The table below lists the entropy at 298 K and bulk modulus of 14 crystals of space group Cm. All values were calculated with PET-OMAD-S in UPET 0.3.1.

| crystal | entropy at 298 K (J/(K·mol of atoms)) | bulk modulus (GPa) |
|---|---|---|
| ScAl3N4 | 12 | 175.35 |
| GaAlN2 | 14 | 189.33 |
| B3SbAsP | 17 | 134.57 |
| Mg3ZnO4 | 17 | 122.54 |
| MgZn3O4 | 21 | 135.39 |
| Al3SbAsP | 28 | 64.77 |
| Ga3SbAsP | 33 | 61.43 |
| Mg6SbAs3 | 34 | 49.34 |
| Cd4SeS3 | 38 | 57.97 |
| Cd3HgS4 | 39 | 59.87 |
| In3SbAsP | 39 | 52.23 |
| Ba2Mg4Bi3As | 42 | 35.55 |
| MgCd3Te4 | 46 | 38.55 |
| Cd4Te3Se | 47 | 42.31 |

Crystals with a higher bulk modulus mostly have a lower entropy at 298 K, though this is a tendency and not a strict rule. Cd3HgS4 and Mg6SbAs3 go against this trend. Cd3HgS4 has the higher bulk modulus of the two (59.87 GPa against 49.34 GPa), yet its entropy at 298 K (39 J/(K·mol of atoms)) is higher than that of Mg6SbAs3 (34 J/(K·mol of atoms)). Cd4Te3Se has the highest entropy at 298 K in the table (47 J/(K·mol of atoms)), and ScAl3N4 the lowest (12 J/(K·mol of atoms)).